This table contains 10 films with (100) faces together with their work function and density of states near the Fermi level. None of the values were taken from elsewhere, since I calculated all of them with optB88-vdW in CP2K 2026.2. Before these calculations, I had relaxed the crystal structures with r2SCAN.

<table>
<tr><th>crystal</th><th>crystal structure</th><th>film</th><th>work function (eV)</th><th>DOS within 0.2 eV of the Fermi level (states/eV per atom)</th></tr>
<tr><td>SrPd2Ge2(100)</td><td>I4/mmm</td><td>6.5 Å</td><td>3.76</td><td>0.53</td></tr>
<tr><td>Ta8Pt(100)</td><td>I4/mmm</td><td>19.2 Å</td><td>4.24</td><td>0.88</td></tr>
<tr><td>NbWSi2Ge2(100)</td><td>C2/m</td><td>16.3 Å</td><td>4.39</td><td>0.46</td></tr>
<tr><td>TaWN2(100)</td><td>Imm2</td><td>8.7 Å</td><td>4.78</td><td>0.34</td></tr>
<tr><td>WSiGe(100)</td><td>I4mm</td><td>4.9 Å</td><td>4.83</td><td>0.48</td></tr>
<tr><td>RuB2(100)</td><td>Pmmn</td><td>8.6 Å</td><td>5.25</td><td>0.29</td></tr>
<tr><td>Nb2C(100)</td><td>Pnma</td><td>16.3 Å</td><td>3.46</td><td>0.58</td></tr>
<tr><td>Sr2AlPd2(100)</td><td>Fdd2</td><td>5.1 Å</td><td>2.90</td><td>0.63</td></tr>
<tr><td>TiTa2Si2(100)</td><td>P4/mbm</td><td>6.6 Å</td><td>4.50</td><td>1.08</td></tr>
<tr><td>NiSi(100)</td><td>Pmmn</td><td>17.7 Å</td><td>4.87</td><td>0.31</td></tr>
</table>

When I compared the work function with the density of states near the Fermi level, a larger work function was most of the time linked to a lower density of states near the Fermi level. I noticed at least one case that does not fit. With 4.50 eV, the work function of TiTa2Si2(100) is larger than the 3.76 eV of SrPd2Ge2(100), but the density of states near the Fermi level of TiTa2Si2(100) is higher, at 1.08 states/eV per atom against 0.53 states/eV per atom. I found the largest work function for RuB2(100), at 5.25 eV, while the smallest belongs to Sr2AlPd2(100), at 2.90 eV.